Crystals of three elements: minimum optical phonon frequency and volume per atom

For 10 crystals of three elements, the minimum optical phonon frequency and volume per atom given below were calculated with optPBE-vdW using VASP.

| crystal | min. optical phonon at Γ (cm⁻¹) | volume per atom (Å³) |
|---|---|---|
| InNi2Au (P4/mmm) | 89 | 15.078 |
| InAuPd2 (P4/mmm) | 89 | 17.345 |
| SrAgO2 (P4/mmm) | 88 | 15.354 |
| CdGeN2 (R-3m) | 76 | 17.045 |
| ZnSnAs2 (I-42d) | 59 | 26.737 |
| CsBaBr3 (Pnma) | 16 | 41.868 |
| AlAuTe2 (I-42d) | 10 | 31.254 |
| Sn3Te2Se (P-3m1) | -39 | 31.829 |
| AlWS4 (Cmmm) | -144 | 19.484 |
| BaSiO3 (cubic perovskite) | -152 | 11.237 |

The largest volume per atom, 41.868 Å³, belongs to CsBaBr3, the smallest, 11.237 Å³, to BaSiO3. The volume per atom of these crystals shows no clear dependence on their minimum optical phonon frequency. By convention, the table gives imaginary phonon frequencies as negative numbers, and a structure showing one is unstable in this form.